### Data on mean nearest-neighbour distance and surface energy for films with (11-20) faces

Using UPET at the PET-MAD-S 1.6+D3(BJ) level, we calculated the mean nearest-neighbour distance and surface energy of 10 films with (11-20) faces. The table summarizes the results.

| crystal | crystal structure | film | mean nearest-neighbour distance (Å) | surface energy (J/m²) |
|---|---|---|---|---|
| ZnCd2Te3(11-20) | P3m1 | 9.1 Å | 2.6914 | 0.385 |
| Zn5Te3Se2(11-20) | R3m | 8.4 Å | 2.4957 | 0.473 |
| AlGa4As5(11-20) | R3m | 4.0 Å | 2.4017 | 0.717 |
| RbLaF4(11-20) | R-3m | 8.3 Å | 2.3928 | 0.584 |
| GaAlP2(11-20) | P3m1 | 5.8 Å | 2.3197 | 1.069 |
| Ca2NCl(11-20) | P-3m1 | 3.6 Å | 2.2890 | 0.848 |
| Al2InBP4(11-20) | P3m1 | 7.5 Å | 2.2053 | 0.645 |
| SrBi2O6(11-20) | P-31m | 5.6 Å | 2.0814 | 1.151 |
| InN(11-20) | wurtzite | 3.5 Å | 2.0494 | 1.431 |
| MgCd2O3(11-20) | P3m1 | 5.2 Å | 2.0061 | 1.190 |

Crystals with a larger mean nearest-neighbour distance tend to have a lower surface energy. GaAlP2(11-20) departs from this trend: its mean nearest-neighbour distance of 2.3197 Å exceeds the 2.2053 Å of Al2InBP4(11-20), yet its surface energy of 1.069 J/m² is higher than the 0.645 J/m² of Al2InBP4(11-20). At the extremes of mean nearest-neighbour distance lie ZnCd2Te3(11-20), with 2.6914 Å, and MgCd2O3(11-20), with 2.0061 Å.